### Table of formation energy, density and mean nearest-neighbour distance for crystals of four elements

Calculations with MACE-MPA-0 in MACE give the formation energy, density and mean nearest-neighbour distance of the 14 crystals of four elements listed below.

```json
[
  {"crystal": "AgSnBO4", "structure": "I-4", "formation energy (eV/atom)": -1.5826, "density (g/cm³)": 5.14, "mean nearest-neighbour distance (Å)": 1.69},
  {"crystal": "YTaSi2O8", "structure": "I-4", "formation energy (eV/atom)": -3.0500, "density (g/cm³)": 6.11, "mean nearest-neighbour distance (Å)": 1.75},
  {"crystal": "TiGe3N4O2", "structure": "P1", "formation energy (eV/atom)": -0.9153, "density (g/cm³)": 3.99, "mean nearest-neighbour distance (Å)": 1.81},
  {"crystal": "Y2ScAlO6", "structure": "P4/mmm", "formation energy (eV/atom)": -3.2348, "density (g/cm³)": 4.93, "mean nearest-neighbour distance (Å)": 2.05},
  {"crystal": "LaTi2CuO6", "structure": "P4/mmm", "formation energy (eV/atom)": -2.7797, "density (g/cm³)": 5.50, "mean nearest-neighbour distance (Å)": 2.10},
  {"crystal": "K2TaNbO6", "structure": "Pm", "formation energy (eV/atom)": -2.7075, "density (g/cm³)": 5.55, "mean nearest-neighbour distance (Å)": 2.11},
  {"crystal": "ZrHf2TiN4", "structure": "P2/m", "formation energy (eV/atom)": -1.7686, "density (g/cm³)": 10.07, "mean nearest-neighbour distance (Å)": 2.23},
  {"crystal": "MgZnAl4S8", "structure": "F-43m", "formation energy (eV/atom)": -1.1036, "density (g/cm³)": 2.87, "mean nearest-neighbour distance (Å)": 2.40},
  {"crystal": "Al2GaAs2P", "structure": "Imm2", "formation energy (eV/atom)": -0.4806, "density (g/cm³)": 3.74, "mean nearest-neighbour distance (Å)": 2.41},
  {"crystal": "Mn2AlGaGe2", "structure": "P4mm", "formation energy (eV/atom)": -0.1953, "density (g/cm³)": 6.56, "mean nearest-neighbour distance (Å)": 2.49},
  {"crystal": "ScNbSiGe", "structure": "Pmc2_1", "formation energy (eV/atom)": -0.5979, "density (g/cm³)": 5.81, "mean nearest-neighbour distance (Å)": 2.58},
  {"crystal": "YHfFe2Co2", "structure": "Imm2", "formation energy (eV/atom)": -0.2142, "density (g/cm³)": 9.24, "mean nearest-neighbour distance (Å)": 2.60},
  {"crystal": "Ba2TiMoS6", "structure": "P-3m1", "formation energy (eV/atom)": -1.4228, "density (g/cm³)": 4.38, "mean nearest-neighbour distance (Å)": 2.63},
  {"crystal": "Tl9SbAs2S9", "structure": "P3m1", "formation energy (eV/atom)": -0.3258, "density (g/cm³)": 6.49, "mean nearest-neighbour distance (Å)": 2.65}
]
```

- The highest density belongs to ZrHf2TiN4 (10.07 g/cm³), the lowest density to MgZnAl4S8 (2.87 g/cm³).
- No clear connection between the mean nearest-neighbour distance and the density appears among these crystals.
- Nearly the same mean nearest-neighbour distance does not mean the same density, as ScNbSiGe (2.58 Å, 5.81 g/cm³) and YHfFe2Co2 (2.60 Å, 9.24 g/cm³) show.